Calculated with PET-OMat-S in UPET 0.3.1, the longitudinal speed of sound, elastic constant C44 and shear modulus of 14 crystals of space group P3m1 are listed here. These calculations do not show whether all of these crystals can be made, and some exist only on paper.

```
crystal       longitudinal speed of sound (km/s)  C44 (GPa)  shear modulus (GPa)
AuSnBi                                      2.22         13                 7.28
YAuS2                                       3.31         12                11.25
ZnCd3Te2Se2                                 3.38         14                15.93
In3NiPd                                     4.01         42                38.37
Mg2Cd4Se3S3                                 4.07         15                16.27
AlCuPt2                                     4.25         39                56.75
AlCuPt                                      4.35         54                48.47
Ca2PH                                       4.52          4                 8.52
HfCrC                                       4.82         41                64.22
Zn3Cd2CuO6                                  5.01         24                27.72
TaWC                                        5.28        113               126.40
Ni5Ru3Si2Ge2                                5.53         53                53.59
Ge2PbC3                                     5.86         83                94.82
VMoC                                        7.21         84               115.67
```

Of all entries, VMoC has the highest longitudinal speed of sound (7.21 km/s) and AuSnBi the lowest (2.22 km/s). Where the shear modulus is higher, the longitudinal speed of sound is mostly higher too.

The tendency fails for In3NiPd and Ca2PH: shear modulus 38.37 GPa against 8.52 GPa, longitudinal speed of sound 4.01 km/s against 4.52 km/s. The crystal with the higher shear modulus, In3NiPd, has the lower longitudinal speed of sound. Mean longitudinal speed of sound: 5.79 km/s for the 4 crystals that contain carbon, 4.06 km/s for the others.